## Calculated density of states near the Fermi level and work function for films with (100) faces

Listed below are 9 films with (100) faces together with their density of states near the Fermi level and work function. All values were obtained from RPBE calculations performed in GPAW 26.7.0. The crystal structures were relaxed beforehand with PBE.

```
crystal	crystal structure	film	DOS within 0.2 eV of the Fermi level (states/eV per atom)	work function (eV)
TiCoSi(100)	Pnma	12.2 Å	0.93	4.7
TiGe2(100)	Fddd	3.8 Å	0.66	4.0
WMoSi4(100)	–	8 Å, Si at the surface	0.54	4.4
ZrTiSi2(100)	Pmn2_1	5.6 Å	0.53	3.8
TiTaSi3Ge(100)	C2	8.5 Å	0.53	4.1
V2SeO3(100)	–	9 Å, Se at the surface	0.45	5.1
Ti2TeO3(100)	–	9 Å, Te at the surface	0.41	4.4
InBi(100)	–	10 Å, Bi at the surface	0.39	3.8
V2SO3(100)	–	9 Å, S at the surface	0.36	5.8
```

No systematic connection between the density of states near the Fermi level and the work function is apparent in these data. The mean work function is 5.1 eV for the 3 crystals that contain oxygen and 4.1 eV for the rest of the table.